Results for crystals that contain tin: elastic constant C44 and Young's modulus

I computed the elastic constant C44 and Young's modulus of 11 crystals that contain tin at the PET-OMat-S level with UPET 0.3.1, and the table below summarizes the values.

| crystal | structure | C44 (GPa) | Young's modulus (GPa) |
|---|---|---|---|
| HgSn2Se3 | P-3m1 | 2.7 | 16.9 |
| CsSnCl3 | cubic perovskite | 5.4 | 24.4 |
| NiAgPdSn | P3m1 | 17.8 | 41.5 |
| In4Au3Sn2 | P3m1 | 14.8 | 41.9 |
| GeSnTeSe | R3m | 20.7 | 42.3 |
| CuSn2 | fluorite | 10.9 | 45.2 |
| Si3Ge2Sn5 | R3m | 23.8 | 62.6 |
| PbSnS2 | P4/mmm | 15.0 | 68.0 |
| ZnSnAs2 | I-42d | 37.0 | 70.1 |
| Cr2Pt2SnSb | R3m | 25.5 | 77.8 |
| MnFeCoSn | F-43m | 107.9 | 185.2 |

I obtain the highest Young's modulus for MnFeCoSn, with 185.2 GPa, and the lowest for HgSn2Se3, with 16.9 GPa. The Young's modulus and the elastic constant C44 mostly rise together in this table: a higher Young's modulus usually goes with a higher elastic constant C44. This does not hold for CuSn2 and NiAgPdSn. Although the Young's modulus of CuSn2 is higher (45.2 GPa compared with 41.5 GPa), its elastic constant C44 of 10.9 GPa is lower than the 17.8 GPa of NiAgPdSn.